# Sulfur-doped crystals compared by maximum gap near the Fermi level, distance to the site's neighbours and substitution energy

We calculated the maximum gap near the Fermi level, distance to the site's neighbours and substitution energy of 8 sulfur-doped crystals with r2SCAN+rVV10, using the unnamed plane-wave code, and list them in the table.

```
crystal   crystal structure                     defect  max. gap near the Fermi level (eV)  mean distance to neighbours (Å)  substitution energy (eV)
Ca2SiO4              I4/mmm  S-doped, cell of 35 atoms                               4.227                           2.1534                       6.6
CaF2               fluorite  S-doped, cell of 48 atoms                               5.168                           2.6276                       7.6
InSe                    R3m  S-doped, cell of 28 atoms                               0.826                           2.5369                      -0.2
SrBi2O4                C2/m  S-doped, cell of 28 atoms                               2.937                           2.4660                       1.8
ThSeO                P4/nmm  S-doped, cell of 24 atoms                               1.200                           3.2278                      -0.4
BaGeB2O6                R-3  S-doped, cell of 40 atoms                               4.069                           1.8202                       4.1
BaCd2P2               P-3m1  S-doped, cell of 30 atoms                               0.963                           2.8021                      -0.5
LiNbO3                  R-3  S-doped, cell of 40 atoms                               3.178                           2.3891                       3.6
```

Crystals with a higher substitution energy tend to have a larger maximum gap near the Fermi level as well. S-doped InSe and S-doped ThSeO provide a counterexample. The substitution energy of S-doped InSe is higher (-0.2 eV against -0.4 eV), but the maximum gap near the Fermi level of S-doped InSe is smaller (0.826 eV against 1.200 eV). The maximum gap near the Fermi level ranges from 0.826 eV for S-doped InSe up to 5.168 eV for S-doped CaF2. All defects considered here are neutral, with energies given for atoms exchanged with the pure elements.